So what we're looking at is longitudinal speed of sound, density and mean nearest-neighbour distance for 10 crystals of three elements, all calculated with SevenNet-l3i5 in SevenNet 0.13.0.

<table>
<tr><th>crystal</th><th>longitudinal speed of sound (km/s)</th><th>density (g/cm³)</th><th>mean nearest-neighbour distance (Å)</th></tr>
<tr><td>NbMoN (P3m1)</td><td>5.9</td><td>8.61</td><td>2.13</td></tr>
<tr><td>Ni2PdPt (C2/m)</td><td>4.7</td><td>12.86</td><td>2.62</td></tr>
<tr><td>Hf2In2O7 (C2/m)</td><td>4.6</td><td>6.76</td><td>2.00</td></tr>
<tr><td>MgZnO2 (Pmc2_1)</td><td>6.6</td><td>4.09</td><td>1.99</td></tr>
<tr><td>FeCoSn2 (P2_1)</td><td>4.6</td><td>9.01</td><td>2.64</td></tr>
<tr><td>LaFeSe3 (cubic perovskite)</td><td>3.9</td><td>6.50</td><td>2.60</td></tr>
<tr><td>NiPdPt2 (Pmmm)</td><td>4.3</td><td>15.87</td><td>2.70</td></tr>
<tr><td>Si5SnC6 (Cm)</td><td>9.4</td><td>4.05</td><td>1.91</td></tr>
<tr><td>CsNbO3 (P4mm)</td><td>4.6</td><td>4.80</td><td>2.15</td></tr>
<tr><td>Mg3ZnF8 (Cmmm)</td><td>6.6</td><td>3.48</td><td>2.02</td></tr>
</table>

A crystal with a larger mean nearest-neighbour distance here usually also has a higher density, though it isn't a strict rule. If you compare LaFeSe3 with NbMoN, it goes against the trend. LaFeSe3 has the larger mean nearest-neighbour distance (2.60 Å against 2.13 Å), and still its density (6.50 g/cm³) is lower than that of NbMoN (8.61 g/cm³). For Ni2PdPt and LaFeSe3 the mean nearest-neighbour distance hardly differs (2.62 Å and 2.60 Å), while the density clearly does (12.86 g/cm³ and 6.50 g/cm³).